## Table of density and volume per atom for crystals of two elements

I calculated density and volume per atom for 20 crystals of two elements with PBE, using the unnamed code. The results are collected in the table below.

| crystal | structure | density (g/cm³) | volume per atom (Å³) |
|---|---|---|---|
| Al2C3 | P-3m1 | 3.45 | 8.7 |
| Be4Se3 | I4/mmm | 4.57 | 14.2 |
| AlN | I-4m2 | 3.19 | 10.7 |
| Bi2As | I4/mmm | 9.83 | 27.8 |
| Cu2Au | cubic Laves | 12.83 | 14.0 |
| BiSb4 | R-3m | 7.43 | 31.1 |
| Ga6H | R3 | 5.84 | 17.0 |
| Hf2H3 | Pm-3m | 11.53 | 10.4 |
| GaP2 | P4/mbm | 3.93 | 18.5 |
| TaP | zinc blende | 8.13 | 21.6 |
| Ga2S5 | P-3m1 | 2.14 | 33.3 |
| Zn2S | P6/mmm | 4.95 | 18.2 |
| SnO | WC type | 5.90 | 18.9 |
| As5Te3 | Pm-3m | 6.33 | 24.8 |
| W3Si | Fm-3m | 15.80 | 15.2 |
| OsO | zinc blende | 13.73 | 12.5 |
| Bi4Te3 | P-6m2 | 8.77 | 33.0 |
| InSb2 | P6/mmm | 6.89 | 28.8 |
| Si2C | P6/mmm | 2.23 | 16.9 |
| Zr2Ti | cubic Laves | 5.77 | 22.1 |

- I find the largest volume per atom for Ga2S5 (33.3 Å³) and the smallest for Al2C3 (8.7 Å³).
- I see no clear relation between the density and the volume per atom in this table.
- The relation used throughout is: density = 1.6605 × (mean atomic mass in u) / (volume per atom in Å³), giving g/cm³.
- Averaged over the 3 crystals that contain bismuth, the volume per atom is 30.6 Å³, against 18.0 Å³ for the remaining ones.